The table below lists the band gap, effective electron mass and effective hole mass of 7 crystals of space group Amm2. All values were calculated with mBJ in VASP 6.6.1. Before these calculations, the crystal structures were relaxed with r2SCAN, which is another method.

```
crystal       band gap (eV)  electron mass (mₑ)  hole mass (mₑ)
Sc6Al3InN10             1.2                0.40            0.54
Zn2Cd2TeSeS2            1.9                0.21            0.44
Mg2Cd2TeSeS2            2.4                0.27            0.61
SrCa2Ti3O9              3.0                0.90            1.40
Sr2HfTiO6               3.5                3.17            1.59
Li8GeSnO8               5.2                0.78            1.92
SrCaHf2O6               5.3                0.65            1.57
```

When the crystals are compared, those with a larger effective hole mass usually also show a larger effective electron mass, though there may be exceptions. Mg2Cd2TeSeS2 departs from this tendency: its effective hole mass is larger than that of Sc6Al3InN10 (0.61 mₑ against 0.54 mₑ), yet its effective electron mass is smaller (0.27 mₑ against 0.40 mₑ). Although the effective hole mass of Sr2HfTiO6 (1.59 mₑ) is almost equal to that of SrCaHf2O6 (1.57 mₑ), the effective electron mass differs clearly: 3.17 mₑ against 0.65 mₑ. Sr2HfTiO6 has the largest effective electron mass in the table (3.17 mₑ), while the smallest effective electron mass belongs to Zn2Cd2TeSeS2 (0.21 mₑ). Taking only the 3 crystals that contain strontium, the mean effective electron mass comes out as 1.57 mₑ, compared with 0.42 mₑ for the remaining ones.